## Table: minimum optical phonon frequency and maximum zone-centre phonon frequency without LO shift of crystals that contain platinum

For 11 crystals that contain platinum, the minimum optical phonon frequency and maximum zone-centre phonon frequency without LO shift were calculated with PET-OMAD-S using UPET, and the results are collected in the table below. No calculation was needed for the mean atomic mass, which is obtained from the formula.

| crystal | structure | min. optical phonon at Γ (cm⁻¹) | mean atomic mass (u) | max. phonon at Γ, no LO shift (cm⁻¹) |
|---|---|---|---|---|
| Pt3SnS4 | Pmmm | −48.3 | 104.02 | 447.26 |
| AgAu2Pt3 | Amm2 | 47.0 | 181.17 | 180.55 |
| Sc2GaPt | Heusler | 61.7 | 88.68 | 230.55 |
| Rb2PtCl4 | P4/mmm | 62.8 | 72.55 | 331.78 |
| Nb3Pt4 | I4/mmm | 65.5 | 151.29 | 228.34 |
| Ti3PtSi4 | Pm | 73.5 | 56.38 | 456.62 |
| Na2PtO2 | Immm | 82.3 | 54.61 | 539.66 |
| Zn2PdPt | Pmmm | 92.5 | 108.06 | 204.73 |
| Ti3Al4Pt | Pm | 100.2 | 55.83 | 373.87 |
| Ta2PtRu | I4/mmm | 118.1 | 164.51 | 202.23 |
| Li2AlPt | F-43m | 210.9 | 58.99 | 441.08 |

On the whole, the mean atomic mass is lower where the maximum zone-centre phonon frequency without LO shift is higher. The trend does not hold everywhere. Compare Pt3SnS4 and Rb2PtCl4, with a maximum zone-centre phonon frequency without LO shift of 447.26 cm⁻¹ and 331.78 cm⁻¹ respectively. Although Pt3SnS4 has the higher maximum zone-centre phonon frequency without LO shift, its mean atomic mass of 104.02 u is higher than the 72.55 u found for Rb2PtCl4. The maximum zone-centre phonon frequency without LO shift hardly distinguishes Sc2GaPt from Nb3Pt4, with 230.55 cm⁻¹ against 228.34 cm⁻¹. The mean atomic mass, by contrast, is 88.68 u for Sc2GaPt and 151.29 u for Nb3Pt4.

The phonon table lists imaginary frequencies as negative numbers. If you find one, the structure as it stands is not stable.